## Crystals with the cubic perovskite structure and their lattice parameter a and maximum zone-centre phonon frequency without LO shift

For 7 crystals with the cubic perovskite structure, the lattice parameter a and maximum zone-centre phonon frequency without LO shift given below were obtained from PET-MAD-S 1.6+D3(BJ) calculations carried out in UPET.

<table>
<tr><th>crystal</th><th>a (Å)</th><th>max. phonon at Γ, no LO shift (cm⁻¹)</th></tr>
<tr><td>BaSnO3</td><td>4.1183</td><td>621.8</td></tr>
<tr><td>BaZrO3</td><td>4.1904</td><td>494.3</td></tr>
<tr><td>NaCdF3</td><td>4.3294</td><td>491.9</td></tr>
<tr><td>KNbO3</td><td>3.9893</td><td>454.3</td></tr>
<tr><td>CsCdF3</td><td>4.4563</td><td>390.1</td></tr>
<tr><td>CsCaCl3</td><td>5.3724</td><td>283.8</td></tr>
<tr><td>CsPbI3</td><td>6.2996</td><td>88.3</td></tr>
</table>

Among these crystals, CsPbI3 has the largest lattice parameter a (6.2996 Å) and KNbO3 the smallest lattice parameter a (3.9893 Å). A higher maximum zone-centre phonon frequency without LO shift is, for most entries, accompanied by a smaller lattice parameter a. The trend does not hold for BaZrO3 and KNbO3. Although the maximum zone-centre phonon frequency without LO shift of BaZrO3, 494.3 cm⁻¹, is higher than that of KNbO3, 454.3 cm⁻¹, the lattice parameter a of BaZrO3 (4.1904 Å) is larger than that of KNbO3 (3.9893 Å). Among the entries, 3 crystals contain caesium. Their mean lattice parameter a is 5.3761 Å, against 4.1569 Å for the rest of the table.